Results for films that contain sodium: ionisation energy, minimum direct gap and electron affinity

For 9 films that contain sodium, the ionisation energy, minimum direct gap and electron affinity were calculated with LDA using VASP. The results are collected in the following table. The geometries were taken from an earlier relaxation carried out with r2SCAN.

| crystal | crystal structure | film | ionisation energy (eV) | minimum direct gap (eV) | electron affinity (eV) |
|---|---|---|---|---|---|
| NaBrO3(001) | P2_13 | 13.3 Å | 7.08 | 4.436 | 2.6 |
| Na5LiC6(010) | Imm2 | 18.2 Å | 4.94 | 3.193 | 1.8 |
| NaAgCl2(001) | – | 11 Å, Na at the surface | 5.01 | 2.972 | 3.4 |
| Na4ZnCdS4(001) | I222 | 21.8 Å | 5.04 | 1.938 | 3.1 |
| NaSbO3(11-20) | R-3 | 8.0 Å | 7.16 | 1.899 | 5.3 |
| Na2HfZnO4(010) | C2/m | 7.8 Å | 4.45 | 1.727 | 2.9 |
| Na3In2CoO6(010) | C2/m | 14.1 Å | 4.04 | 0.629 | 3.5 |
| Na2PdC2(11-20) | P-3m1 | 6.7 Å | 4.25 | 0.561 | 3.7 |
| NaCdSb(010) | Pnma | 9.4 Å | 3.99 | 0.245 | 3.7 |

A higher ionisation energy mostly goes together with a larger minimum direct gap in this table. One departure from the trend concerns NaSbO3(11-20) and Na5LiC6(010). With an ionisation energy of 7.16 eV, NaSbO3(11-20) lies above Na5LiC6(010) at 4.94 eV, but its minimum direct gap, 1.899 eV, is smaller than that of Na5LiC6(010), 3.193 eV. The minimum direct gap ranges from 0.245 eV for NaCdSb(010) to 4.436 eV for NaBrO3(001). With an ionisation energy of 7.08 eV, NaBrO3(001) is close to NaSbO3(11-20) (7.16 eV). Their minimum direct gaps, however, are clearly different: 4.436 eV for NaBrO3(001) and 1.899 eV for NaSbO3(11-20).